### Crystals of space group Fm-3m that contain oxygen: calculated band gap and lattice parameter a

What follows is a table of 13 crystals of space group Fm-3m that contain oxygen with their band gap and lattice parameter a. None of the values is measured. All were calculated at the HSE06 level using VASP.

| crystal | band gap (eV) | a (Å) |
|---|---|---|
| Ba2TiNbO6 | 0.000 | 8.059 |
| Ca6SiGeO2 | 0.494 | 9.432 |
| RuPb2BiO6 | 0.779 | 8.374 |
| Ca2RuBiO6 | 0.852 | 8.291 |
| BaGe2PbO6 | 0.875 | 7.737 |
| Sr2RuBiO6 | 1.062 | 8.360 |
| SrGe2PbO6 | 1.243 | 7.636 |
| Ba2ScRuO6 | 1.899 | 8.118 |
| Ba6GeO8 | 2.160 | 10.625 |
| Sr2VAlO6 | 2.638 | 7.578 |
| Mg2NbAlO6 | 3.157 | 7.538 |
| Ba2HfTiO6 | 3.997 | 8.128 |
| Ba2ZrHfO6 | 4.917 | 8.350 |

The lattice parameter a spans from 7.538 Å for Mg2NbAlO6 up to 10.625 Å for Ba6GeO8. We see no systematic link between the band gap and the lattice parameter a among these crystals.